**A table of substitution energy, distance to the site's neighbours and change in volume per atom for arsenic-doped crystals that contain selenium**

In this example we computed the substitution energy, distance to the site's neighbours and change in volume per atom of 8 arsenic-doped crystals that contain selenium. Every calculation used PET-MAD-S 1.6+D3(BJ) and was run in UPET.

| crystal | crystal structure | defect | substitution energy (eV) | mean distance to neighbours (Å) | change in volume (%) |
|---|---|---|---|---|---|
| ZrHfSeS3 | P3m1 | As-doped, cell of 24 atoms | 2.2 | 2.66 | -0.91 |
| HfSnSeS3 | P3m1 | As-doped, cell of 24 atoms | 2.3 | 2.65 | -1.33 |
| Zr3Se4S2 | R3 | As-doped, cell of 36 atoms | 2.5 | 2.63 | -0.17 |
| ZrHfSe2S2 | P-3m1 | As-doped, cell of 24 atoms | 2.2 | 2.62 | -1.02 |
| Mo4Se7S | P3m1 | As-doped, cell of 36 atoms | 1.0 | 2.55 | -0.26 |
| W2Se3S | P3m1 | As-doped, cell of 24 atoms | 1.6 | 2.54 | 0.43 |
| Mo4Te3Se5 | P3m1 | As-doped, cell of 36 atoms | 0.9 | 2.53 | -0.33 |
| GeSeS | P3m1 | As-doped, cell of 27 atoms | 1.6 | 2.50 | -0.26 |

As a rule, a larger distance to the site's neighbours went along with a higher substitution energy in this table. The rule was a tendency, and it had exceptions. The trend breaks for As-doped ZrHfSeS3 and As-doped Zr3Se4S2. Although the distance to the site's neighbours of As-doped ZrHfSeS3 is larger (2.66 Å, compared with 2.63 Å for As-doped Zr3Se4S2), the substitution energy of As-doped ZrHfSeS3 is lower (2.2 eV, compared with 2.5 eV). The 3 crystals that contain zirconium had a mean substitution energy of 2.3 eV. For the other crystals the mean was 1.5 eV. The highest substitution energy in the table belonged to As-doped Zr3Se4S2, with 2.5 eV, and the lowest to As-doped Mo4Te3Se5, with 0.9 eV.

The defect energies were for neutral defects, with atoms exchanged with the pure elements.